Below you will find 13 crystals that contain nitrogen. Their densities of states near the Fermi level were computed with LDA in CP2K. We did not relax the structures with the same method. They had already been relaxed with r2SCAN. The mean atomic mass in the table is not a calculated result. It follows directly from the formula.

| crystal | DOS within 0.2 eV of the Fermi level (states/eV per atom) | mean atomic mass (u) |
|---|---|---|
| Al2In2PN3 (Pmm2) | 0.077 | 44.57 |
| ScGa2InN4 (Cmmm) | 0.104 | 44.41 |
| YScGa2N4 (Cmmm) | 0.117 | 41.17 |
| B2AsN (C2/m) | 0.136 | 27.64 |
| CaGaN (P4/nmm) | 0.142 | 41.27 |
| AlBAsN (R3m) | 0.145 | 31.68 |
| In2AsN (R3m) | 0.147 | 79.64 |
| In5As3N2 (R3m) | 0.150 | 82.69 |
| AlBPN (R3m) | 0.160 | 20.69 |
| InB4N5 (R3m) | 0.164 | 22.81 |
| ZrMo3N4 (P-3m1) | 0.389 | 54.39 |
| MgSc2N (P6_3/mmc) | 0.966 | 32.06 |
| Ti4V2CN (P-3m1) | 1.167 | 39.92 |

We do not see any clear link between mean atomic mass and density of states near the Fermi level for these crystals. AlBAsN and MgSc2N have nearly the same mean atomic mass (31.68 u and 32.06 u), but their density of states near the Fermi level differs clearly: 0.145 states/eV per atom against 0.966 states/eV per atom. The density of states near the Fermi level ranges from 0.077 states/eV per atom for Al2In2PN3 up to 1.167 states/eV per atom for Ti4V2CN.